### Formation energy, density of states near the Fermi level and density of crystals that contain germanium

Listed below are the formation energy, density of states near the Fermi level and density of 8 crystals that contain germanium. The values were calculated with GPAW at the PBEsol level. Unlike the other quantities, the mean atomic mass is fixed by the chemical formula and requires no calculation. Whether all of these crystals can be synthesised is not established by calculations of this kind, and some are known only in theory.

```json
[
  {"crystal": "GeSnPb", "structure": "Imm2", "formation energy (eV/atom)": 0.17, "mean atomic mass (u)": 132.8, "DOS within 0.2 eV of the Fermi level (states/eV per atom)": 0.14, "density (g/cm³)": 6.80},
  {"crystal": "TaGe2Sb", "structure": "R3m", "formation energy (eV/atom)": 0.17, "mean atomic mass (u)": 112.0, "DOS within 0.2 eV of the Fermi level (states/eV per atom)": 0.54, "density (g/cm³)": 9.22},
  {"crystal": "Si5GeC4", "structure": "Imm2", "formation energy (eV/atom)": 0.01, "mean atomic mass (u)": 26.1, "DOS within 0.2 eV of the Fermi level (states/eV per atom)": 0.10, "density (g/cm³)": 3.65},
  {"crystal": "CoWGe", "structure": "P-62m", "formation energy (eV/atom)": -0.01, "mean atomic mass (u)": 105.1, "DOS within 0.2 eV of the Fermi level (states/eV per atom)": 1.10, "density (g/cm³)": 13.24},
  {"crystal": "VWSi2Ge2", "structure": "Amm2", "formation energy (eV/atom)": -0.29, "mean atomic mass (u)": 72.7, "DOS within 0.2 eV of the Fermi level (states/eV per atom)": 0.35, "density (g/cm³)": 8.71},
  {"crystal": "TiNiSiGe", "structure": "Pm", "formation energy (eV/atom)": -0.46, "mean atomic mass (u)": 51.8, "DOS within 0.2 eV of the Fermi level (states/eV per atom)": 0.60, "density (g/cm³)": 6.17},
  {"crystal": "PtIrSiGe", "structure": "P2_1/m", "formation energy (eV/atom)": -0.62, "mean atomic mass (u)": 122.0, "DOS within 0.2 eV of the Fermi level (states/eV per atom)": 0.15, "density (g/cm³)": 13.34},
  {"crystal": "ZrSiGe", "structure": "F222", "formation energy (eV/atom)": -0.65, "mean atomic mass (u)": 64.0, "DOS within 0.2 eV of the Fermi level (states/eV per atom)": 0.33, "density (g/cm³)": 6.30}
]
```

In most cases, the mean atomic mass is higher where the density is higher. An exception is provided by CoWGe and GeSnPb: CoWGe has the higher density (13.24 g/cm³ against 6.80 g/cm³), yet its mean atomic mass is lower (105.1 u against 132.8 u). The volume per atom of GeSnPb, 32.430 Å³, exceeds that of CoWGe, 13.190 Å³, and this is why GeSnPb is the less dense crystal even though its atoms are heavier. The densities range from 3.65 g/cm³ for Si5GeC4 to 13.34 g/cm³ for PtIrSiGe.